**Values of Poisson's ratio and elastic constant C12 for crystals of four elements**

The following 18 crystals of four elements are shown with Poisson's ratio and elastic constant C12. The calculations used PBEsol and were run in VASP. The mean atomic mass is fixed by the formula. It is not an output of the calculations.

\begin{tabular}{lrrr}
\hline
crystal & Poisson's ratio & mean atomic mass (u) & C12 (GPa) \\
\hline
MnCoIrSi (F-43m) & 0.345 & 83.54 & 218.45 \\
AlAgPtRu (F-43m) & 0.375 & 107.75 & 189.76 \\
YTaSi2O8 (I-4) & 0.304 & 37.83 & 188.65 \\
ZnCoRuGe (F-43m) & 0.328 & 74.50 & 165.60 \\
BaTaAsO2 (P4/mmm) & 0.266 & 85.04 & 139.11 \\
Hf2TiCN2 (P3m1) & 0.221 & 74.15 & 134.80 \\
Zn2Al3GaO8 (R-3m) & 0.288 & 29.24 & 126.75 \\
Ti3Co3Si2Ge (P-62m) & 0.279 & 49.91 & 120.30 \\
NaCeTi2O6 (Fm-3m) & 0.272 & 35.48 & 108.79 \\
YFeNiSi2 (I-4m2) & 0.241 & 51.92 & 100.72 \\
CaAg2GeO4 (I-42m) & 0.456 & 49.06 & 94.22 \\
BaSrZr2O6 (P4/mmm) & 0.256 & 50.34 & 80.69 \\
GaIn2As2P (P-4m2) & 0.283 & 80.03 & 28.27 \\
Cd2HgTe2Se (I-4m2) & 0.356 & 126.60 & 27.91 \\
RbGe2AsBr2 (P-6m2) & 0.304 & 77.58 & 26.27 \\
Al3GaSb2As2 (P-4m2) & 0.268 & 68.00 & 26.10 \\
Sc2AlBN4 (P4/mmm) & 0.207 & 22.97 & 23.91 \\
RbKPtI6 (F-43m) & 0.314 & 120.12 & 10.98 \\
\hline
\end{tabular}

MnCoIrSi has the highest elastic constant C12 in the table, 218.45 GPa. RbKPtI6 has the lowest elastic constant C12, 10.98 GPa. The elastic constant C12 and the Poisson's ratio show no clear relation here. Crystals that contain cobalt, 3 of them, have a mean elastic constant C12 of 168.12 GPa. The remaining ones have a mean of 87.13 GPa.

Such calculations leave open whether the crystals can be made. Some of them have not gone beyond paper.